The table below lists the band gaps of 8 crystals that contain sulfur, calculated with PBE0 in PySCF 2.15.1. The geometries were taken from an earlier relaxation with PBEsol. Unlike the other columns, the mean atomic mass is not a result of the calculations but is obtained from the formula of each crystal.

\begin{tabular}{lrr}
\hline
crystal & mean atomic mass (u) & band gap (eV) \\
\hline
Pb3Te2S (P-3m1) & 151.48 & 1.33 \\
Hg4Se3S (P-43m) & 133.92 & 0.00 \\
Hg4SeS3 (P-43m) & 122.19 & 0.00 \\
Cd3SeS2 (P3m1) & 80.05 & 2.23 \\
BaSnS2 (R-3m) & 80.04 & 2.65 \\
Cd2Sn2SeS3 (Cm) & 79.67 & 1.20 \\
K2BiSbS4 (C2/m) & 67.15 & 2.36 \\
CdZnS2 (P-4m2) & 60.48 & 3.10 \\
\hline
\end{tabular}

Taking separately the 4 crystals that contain selenium, one finds a mean band gap of 0.86 eV for them and of 2.36 eV for the rest. On the whole, a larger band gap is accompanied by a lower mean atomic mass. An exception is Pb3Te2S. Its band gap (1.33 eV) is larger than that of Hg4SeS3 (0.00 eV), yet its mean atomic mass, 151.48 u, is higher than the 122.19 u of Hg4SeS3.